# The minimum direct gap, volume per atom and lattice parameter c of crystals of space group R-3c

Here we summarize AM05 calculations in VASP 6.6.1 of the minimum direct gap, volume per atom and lattice parameter c for 7 crystals of space group R-3c.

| crystal | minimum direct gap (eV) | volume per atom (Å³) | c (Å) |
|---|---|---|---|
| AlF3 | 7.79 | 11.443 | 12.537 |
| YAlO3 | 5.11 | 10.064 | 12.612 |
| Al2O3 | 6.13 | 8.570 | 13.022 |
| LaGaO3 | 3.86 | 11.723 | 13.291 |
| LiTaO3 | 3.28 | 10.688 | 13.688 |
| LiBiO3 | 0.74 | 12.200 | 14.317 |
| AlCl3 | 3.36 | 20.529 | 15.934 |

Of all the crystals listed, AlF3 has the largest minimum direct gap (7.79 eV) and LiBiO3 the smallest (0.74 eV). In general, crystals with a larger minimum direct gap have a smaller lattice parameter c, although the relation is only approximate.

One exception is Al2O3, with a minimum direct gap of 6.13 eV and a lattice parameter c of 13.022 Å, compared with YAlO3, with a minimum direct gap of 5.11 eV and a lattice parameter c of 12.612 Å. Its minimum direct gap is larger, but its lattice parameter c is larger. Crystals that contain aluminium, 4 in this table, average 5.60 eV in minimum direct gap, while the others average 2.63 eV.